Change in volume per atom, gap between filled and empty levels and distance to the site's neighbours of point defects in crystals that contain fluorine

Using PBEsol in Quantum ESPRESSO 7.5, we calculated the change in volume per atom, gap between filled and empty levels and distance to the site's neighbours of 8 point defects in crystals that contain fluorine, and the results are listed below.

```
crystal,crystal structure,defect,change in volume (%),gap between filled and empty levels (eV),mean distance to neighbours (Å)
CaF2,fluorite,25% Ba,11.8,6.441,2.565
NaHF2,I4/mcm,"Ca-doped, cell of 32 atoms",8.3,0.000,2.364
RbF,rock salt,"S-doped, cell of 32 atoms",4.4,0.000,3.058
MgCdF4,Cmmm,"6.25% O, +1.5% biaxial strain in the (010) plane",0.2,0.680,2.247
La2Y2N3F3,Pm,25% Sr,0.0,0.000,2.604
PbF2,Immm,"6.25% O, +1.6% biaxial strain in the (110) plane",-1.0,0.113,2.468
TlPF6,R-3m,"Cd-doped, −1% biaxial strain in the (0001) plane, cell of 32 atoms",-1.1,0.474,3.030
K4AlCuF8,C2/m,12.5% O,-6.4,0.000,1.892
```

There is no obvious link between change in volume per atom and gap between filled and empty levels among these crystals.